The table gives calculated effective hole mass and minimum direct gap for 6 crystals that contain molybdenum. The calculations were done in SIESTA at the vdW-DF-C09 level. For the crystal structures we relied on a previous relaxation done with rev-vdW-DF2.

| crystal | structure | hole mass (mₑ) | minimum direct gap (eV) |
|---|---|---|---|
| WMo3Te5Se3 | P3m1 | 1.0 | 0.5 |
| WMo3Te6Se2 | P3m1 | 1.5 | 0.7 |
| Mo4Te7Se | Pm | 1.8 | 0.8 |
| W2Mo2TeSe7 | P3m1 | 1.5 | 0.8 |
| MoS2 | P6_3/mmc | 0.8 | 1.7 |
| WMoO6 | Pmc2_1 | 1.7 | 2.2 |

Looking at the effective hole mass, the two ends are Mo4Te7Se (1.8 mₑ) and MoS2 (0.8 mₑ). The minimum direct gap and the effective hole mass do not seem to be connected in any clear way here. Calculations like these do not tell us whether all of these crystals can actually be made, and some of them exist only on paper.